## Table of density, lattice parameter c and volume per atom for crystals of space group Cm that contain bismuth

We calculated the density, lattice parameter c and volume per atom of 7 crystals of space group Cm that contain bismuth. The method was AM05. The program was SIESTA 5.4.2. The results are collected in the table below.

| crystal | density (g/cm³) | c (Å) | volume per atom (Å³) |
|---|---|---|---|
| In2Ag2Bi | 9.57 | 6.94 | 22.70 |
| Bi3P | 9.05 | 7.51 | 30.19 |
| AlGa3Bi3P | 6.37 | 7.55 | 29.15 |
| Bi3As | 9.21 | 7.59 | 31.64 |
| Bi3Sb | 9.10 | 7.80 | 34.17 |
| PbBi3 | 10.13 | 7.98 | 34.17 |
| GeBi3 | 9.27 | 7.99 | 31.33 |

There is a tendency in the table. Crystals with a larger lattice parameter c generally show a larger volume per atom. It holds for most crystals, but not necessarily for all. Be careful with this trend. For GeBi3, the lattice parameter c is 7.99 Å and the volume per atom is 31.33 Å³. For Bi3Sb, the lattice parameter c is 7.80 Å and the volume per atom is 34.17 Å³. Here the larger lattice parameter c comes with a volume per atom that is smaller. Here one element moves down its group: Bi3P 7.51 Å, Bi3As 7.59 Å, Bi3Sb 7.80 Å. The lattice parameter c becomes larger with every step. Let us start with the lattice parameter c. GeBi3 has the largest lattice parameter c in the table, at 7.99 Å. In2Ag2Bi has the smallest, at 6.94 Å.